Films with (10-10) faces that contain selenium: computed electron affinity, ionisation energy and band gap

The table lists electron affinity, ionisation energy and band gap for 11 films with (10-10) faces that contain selenium, calculated at the HSE06@PBE level with GPAW. The crystal structures were relaxed beforehand with r2SCAN.

```json
[
  {"crystal": "Pb6Te5Se(10-10)", "crystal structure": "P-3m1", "film": "7.8 Å", "electron affinity (eV)": 4.000, "ionisation energy (eV)": 5.08, "band gap (eV)": 1.1},
  {"crystal": "Mg3Se2S(10-10)", "crystal structure": "P-3m1", "film": "9.8 Å", "electron affinity (eV)": 3.364, "ionisation energy (eV)": 4.98, "band gap (eV)": 1.6},
  {"crystal": "Cd2SeS(10-10)", "crystal structure": "P6_3mc", "film": "11.0 Å", "electron affinity (eV)": 4.551, "ionisation energy (eV)": 6.20, "band gap (eV)": 1.6},
  {"crystal": "Cd3TeSe2(10-10)", "crystal structure": "P6_3mc", "film": "7.6 Å", "electron affinity (eV)": 4.053, "ionisation energy (eV)": 5.81, "band gap (eV)": 1.8},
  {"crystal": "CdSe(10-10)", "crystal structure": "wurtzite", "film": "14.9 Å", "electron affinity (eV)": 4.456, "ionisation energy (eV)": 6.23, "band gap (eV)": 1.8},
  {"crystal": "HgSe(10-10)", "crystal structure": "P3_121", "film": "9.8 Å", "electron affinity (eV)": 4.432, "ionisation energy (eV)": 6.38, "band gap (eV)": 1.9},
  {"crystal": "CdPbSe2(10-10)", "crystal structure": "P6_3mc", "film": "7.3 Å", "electron affinity (eV)": 3.646, "ionisation energy (eV)": 5.74, "band gap (eV)": 2.1},
  {"crystal": "ZnPbSeS(10-10)", "crystal structure": "P6_3mc", "film": "3.4 Å", "electron affinity (eV)": 3.584, "ionisation energy (eV)": 5.77, "band gap (eV)": 2.2},
  {"crystal": "CdPbSeS(10-10)", "crystal structure": "P6_3mc", "film": "7.1 Å", "electron affinity (eV)": 3.489, "ionisation energy (eV)": 5.79, "band gap (eV)": 2.3},
  {"crystal": "MgCd5SeS5(10-10)", "crystal structure": "P31m", "film": "18.6 Å", "electron affinity (eV)": 4.175, "ionisation energy (eV)": 6.68, "band gap (eV)": 2.5},
  {"crystal": "ZnSe(10-10)", "crystal structure": "P6_3mc", "film": "6.9 Å", "electron affinity (eV)": 3.719, "ionisation energy (eV)": 6.32, "band gap (eV)": 2.6}
]
```

The ionisation energies span 4.98 eV (Mg3Se2S(10-10)) to 6.68 eV (MgCd5SeS5(10-10)). As a rule, though not strictly, ionisation energies and electron affinities rise together in this table. CdPbSeS(10-10) and Pb6Te5Se(10-10) go against this tendency: CdPbSeS(10-10) has the higher ionisation energy (5.79 eV against 5.08 eV), yet its electron affinity is smaller (3.489 eV against 4.000 eV). The mean ionisation energy is 5.59 eV for the 4 crystals that contain lead and 6.09 eV for all others.